I calculated change in volume per atom and density of states near the Fermi level for 10 point defects in crystals that contain molybdenum with PBEsol, using the unnamed code. The results are collected in the table below.

| crystal | crystal structure | defect | change in volume (%) | DOS within 0.4 eV of the Fermi level (states/eV per atom) |
|---|---|---|---|---|
| VMoC | I-4m2 | 25% W | 0.1 | 0.711 |
| TiAl4Mo | Amm2 | Ga-doped, cell of 36 atoms | -0.1 | 0.610 |
| CrMo3N4 | P-3m1 | In-doped, cell of 32 atoms | 3.0 | 0.482 |
| ReMoTe2S2 | Imm2 | 6.25% Sb | 0.6 | 0.417 |
| Ga2Mo2C | P6_3/mmc | Ge-doped, cell of 40 atoms | 0.1 | 0.412 |
| MoN | P6_3mc | Pt-doped, cell of 48 atoms | 0.8 | 0.409 |
| MoSi3C4 | P3m1 | Sb-doped, cell of 32 atoms | 2.5 | 0.328 |
| MoP2 | Cmc2_1 | 12.5% Ag | 2.3 | 0.284 |
| Pt2MoSi3 | Pmc2_1 | Ga-doped, cell of 24 atoms | 0.5 | 0.201 |
| Al8NiCuMo2 | P4/mmm | Si-doped, cell of 24 atoms | -0.9 | 0.199 |

Of all the crystals, VMoC with 25% W has the highest density of states near the Fermi level, at 0.711 states/eV per atom, and Si-doped Al8NiCuMo2 has the lowest, at 0.199 states/eV per atom. I see no clear relation between the density of states near the Fermi level and the change in volume per atom in this table.